The effective electron mass, effective hole mass and minimum direct gap of crystals of space group Cmc2_1

I ran PBE calculations in CP2K for 7 crystals of space group Cmc2_1, and the table collects the resulting effective electron mass, effective hole mass and minimum direct gap. Unlike the other values, the mean atomic mass comes straight from the chemical formula.

| crystal | electron mass (mₑ) | mean atomic mass (u) | hole mass (mₑ) | minimum direct gap (eV) |
|---|---|---|---|---|
| TaBiO4 | 0.9 | 76 | 1.397 | 3.09 |
| ScIn2N3 | 0.2 | 53 | 1.403 | 1.65 |
| Sr2YInTe5 | 0.2 | 113 | 0.459 | 0.84 |
| Rb2S3 | 0.6 | 53 | 3.249 | 1.29 |
| Al2InN3 | 0.3 | 35 | 0.619 | 2.22 |
| Li4ZrS3O | 1.7 | 26 | 1.214 | 2.66 |
| Si2P2O | 0.5 | 27 | 0.867 | 1.75 |

On average, the effective electron mass is 1.0 mₑ for the 3 crystals that contain oxygen and 0.3 mₑ for the rest. Crystals with a larger effective electron mass mostly turn out to have a larger minimum direct gap as well. The tendency does not hold for Rb2S3 compared with Al2InN3. Although the effective electron mass of Rb2S3 is larger (0.6 mₑ against 0.3 mₑ), its minimum direct gap, 1.29 eV, is smaller than the 2.22 eV of Al2InN3.